The table gives the minimum direct gap and effective hole mass calculated for 6 crystals that contain tantalum. The calculations were performed with VASP at the r2SCAN+rVV10 level. The crystal structures had been relaxed beforehand with PBE+D3(BJ). The mean atomic mass in the table is not a result of the calculations but follows directly from the chemical formula.

| crystal | structure | mean atomic mass (u) | minimum direct gap (eV) | hole mass (mₑ) |
|---|---|---|---|---|
| TaMo2SbO11 | R3m | 44.71 | 3.36 | 2.4 |
| TaSbCl8 | P2 | 58.63 | 2.21 | 1.8 |
| TaReS4 | Pm | 82.57 | 1.49 | 0.7 |
| TaVSe5 | Pm | 89.54 | 0.50 | 1.3 |
| TaGaAs2Br2 | Pm | 93.39 | 0.90 | 0.6 |
| Ta2Se5 | Pmmn | 108.11 | 1.08 | 0.9 |

- On the whole, crystals with a higher mean atomic mass are found to have a smaller effective hole mass.
- A deviation is observed for TaVSe5 compared with TaReS4. Its mean atomic mass is higher (89.54 u against 82.57 u), but its effective hole mass (1.3 mₑ) is larger than that of TaReS4 (0.7 mₑ).
- Of all entries, TaMo2SbO11 shows the largest effective hole mass (2.4 mₑ) and TaGaAs2Br2 the smallest (0.6 mₑ).